Calculated values: band gaps of crystals of space group Cm that contain nitrogen

The following table gives calculated band gaps for 7 crystals of space group Cm that contain nitrogen. The calculations used HSE06 as implemented in the unnamed plane-wave code. A relaxation with PBE preceded these calculations and supplied the crystal structures. Mean atomic masses in the table follow from the formulas and are not outputs of the calculations.

| crystal | band gap (eV) | mean atomic mass (u) |
|---|---|---|
| Sc2AlGaInN5 | 2.98 | 37.15 |
| SiGe2Sn3N8 | 1.59 | 45.82 |
| In8SbN7 | 0.00 | 71.15 |
| YScGa2N4 | 2.31 | 41.17 |
| Ti2Nb3CrN6 | 0.00 | 42.54 |
| ScAlGa2N4 | 3.07 | 33.43 |
| Ga6SbAs3PN | 0.00 | 67.49 |

- A higher mean atomic mass tends to go with a smaller band gap, although not in every case.
- Take SiGe2Sn3N8 and Ti2Nb3CrN6. The mean atomic mass of SiGe2Sn3N8 is higher, 45.82 u against 42.54 u, but its band gap, 1.59 eV, is larger than that of Ti2Nb3CrN6, 0.00 eV.
- A mean band gap of 2.79 eV applies to the 3 crystals that contain scandium, while the rest average 0.40 eV.